We calculated the minimum direct gaps of 11 crystals of three elements with PBE0 in PySCF 2.15.1, and the table collects the results. A relaxation with PBEsol preceded these calculations and fixed the structures. The mean atomic mass needs no calculation beyond the formula itself.

```
crystal,structure,mean atomic mass (u),minimum direct gap (eV)
Li2ICl,P3m1,44.1,5.57
SnSiO4,F-43m,35.1,5.46
HfSiO4,Cmmm,45.1,4.27
TiCoSb,half-Heusler,76.2,3.29
ZnCdTe2,P3m1,108.2,2.19
Li5SbO,F-43m,24.6,2.04
Cd4Te3Se,R3m,113.9,1.66
BaLiBi,P-6m2,117.8,1.48
AlIn3Sb4,Pmm2,107.3,1.46
In3SbP2,I-4m2,88.0,1.19
ZnHg2Se3,I-4m2,117.2,0.83
```

Among these crystals, ZnHg2Se3 has the smallest minimum direct gap, 0.83 eV, while that of Li2ICl is largest, 5.57 eV. The minimum direct gap and the mean atomic mass tend to move in opposite directions: a larger minimum direct gap usually means a lower mean atomic mass.

HfSiO4 and Li5SbO go against this tendency: HfSiO4 has the larger minimum direct gap (4.27 eV against 2.04 eV), yet its mean atomic mass, 45.1 u, is higher than that of Li5SbO, 24.6 u. A mean minimum direct gap of 3.92 eV holds for the 3 crystals that contain oxygen, against 2.21 eV for the rest.